The values in the table were obtained from LAK calculations in VASP 6.6.1 and cover the net spin moment per atom, degree of spin polarisation near the Fermi level and density of states near the Fermi level of 6 crystals of space group C2/m. All structures used here had first been relaxed with PBEsol.

```json
[
  {"crystal": "Fe3Se4", "net moment per atom (μB)": 0.68, "degree of spin polarisation (%)": 7, "DOS within 0.2 eV of the Fermi level (states/eV per atom)": 0.4},
  {"crystal": "V2TeSe", "net moment per atom (μB)": 0.94, "degree of spin polarisation (%)": 25, "DOS within 0.2 eV of the Fermi level (states/eV per atom)": 0.3},
  {"crystal": "CoCu", "net moment per atom (μB)": 0.89, "degree of spin polarisation (%)": 52, "DOS within 0.2 eV of the Fermi level (states/eV per atom)": 0.6},
  {"crystal": "Fe2PdPt", "net moment per atom (μB)": 1.66, "degree of spin polarisation (%)": 65, "DOS within 0.2 eV of the Fermi level (states/eV per atom)": 0.7},
  {"crystal": "FePd3", "net moment per atom (μB)": 1.04, "degree of spin polarisation (%)": 68, "DOS within 0.2 eV of the Fermi level (states/eV per atom)": 0.7},
  {"crystal": "FeNi3", "net moment per atom (μB)": 1.29, "degree of spin polarisation (%)": 69, "DOS within 0.2 eV of the Fermi level (states/eV per atom)": 0.8}
]
```

The net spin moment per atom ranged from 0.68 μB for Fe3Se4 to 1.66 μB for Fe2PdPt, so these two crystals had the smallest and the largest net spin moment per atom in the set. Crystals with a higher degree of spin polarisation near the Fermi level mostly had a larger net spin moment per atom as well. Against this tendency, CoCu had a higher degree of spin polarisation near the Fermi level than V2TeSe (52 % against 25 %) but a net spin moment per atom that was smaller (0.89 μB against 0.94 μB).